# Crystals of space group C2/m: mean nearest-neighbour distance, longitudinal speed of sound, density and transverse speed of sound

Calculations with r2SCAN in the unnamed plane-wave code provided the mean nearest-neighbour distance, longitudinal speed of sound, density and transverse speed of sound of the 15 crystals of space group C2/m in the table.

| crystal | mean nearest-neighbour distance (Å) | longitudinal speed of sound (km/s) | density (g/cm³) | transverse speed of sound (km/s) |
|---|---|---|---|---|
| GdGa3O6 | 1.8993 | 6.0 | 6.138 | 3.192 |
| Ni2BC | 1.7705 | 6.8 | 7.186 | 3.263 |
| GeSn2Te2Se2 | 2.8770 | 3.4 | 6.053 | 1.670 |
| TaAg5 | 2.8024 | 3.9 | 11.589 | 1.845 |
| Ti2NiS4 | 2.3725 | 6.4 | 4.187 | 3.688 |
| NbWSi4 | 2.6348 | 7.5 | 7.693 | 4.734 |
| Fe2Ni4Pt3 | 2.5579 | 4.8 | 13.604 | 2.357 |
| Si5Ge | 2.3643 | 8.0 | 2.869 | 4.824 |
| Sc3AlN4 | 2.1639 | 10.1 | 4.249 | 6.136 |
| Cs2LiGaH4F2 | 2.0510 | 3.2 | 3.896 | 1.853 |
| TaWSi4 | 2.6322 | 6.9 | 9.474 | 4.356 |
| ZnCdHgO3 | 2.0841 | 3.8 | 8.922 | 1.745 |
| LaGa2Ag3O6 | 2.0671 | 5.0 | 6.920 | 2.339 |
| Ti2Co3PtIr2 | 2.6181 | 5.9 | 13.586 | 3.418 |
| GeSnSeS3 | 2.4818 | 4.5 | 4.497 | 2.631 |

Sc3AlN4 has the highest transverse speed of sound of all entries, 6.136 km/s, while GeSn2Te2Se2 has the lowest transverse speed of sound, 1.670 km/s. Crystals with a higher longitudinal speed of sound tend to have a higher transverse speed of sound, although not without exception. ZnCdHgO3 and Cs2LiGaH4F2 do not follow this trend. ZnCdHgO3 has the higher longitudinal speed of sound (3.8 km/s against 3.2 km/s), but its transverse speed of sound is lower (1.745 km/s against 1.853 km/s). The mean transverse speed of sound is 4.638 km/s over the 3 entries that contain silicon and 2.845 km/s over all other entries.

These results do not show that every listed crystal can be prepared. Some of the structures are hypothetical.